**Crystals that contain vanadium and their computed effective electron mass and band gap**

The table below lists 7 crystals that contain vanadium together with their effective electron mass and band gap, all of which were calculated with PBEsol in VASP. Calculations with PBEsol usually underestimate band gaps, so the values here are likely smaller than measured ones.

```
crystal            electron mass (mₑ)  band gap (eV)
VGaO4 (P-42_1m)                  1.02          0.621
LaYV2O8 (I-4m2)                  1.16          2.940
V2CuHO6 (R3)                     1.18          0.429
NbVO5 (P2/m)                     1.28          1.044
V2ZnCdS7 (C2)                    1.29          0.400
VGaC2 (Cm)                       1.52          0.318
Cs2LiVO4 (Cmc2_1)                3.68          3.981
```

For this set of crystals, the effective electron mass and the band gap vary largely independently of one another.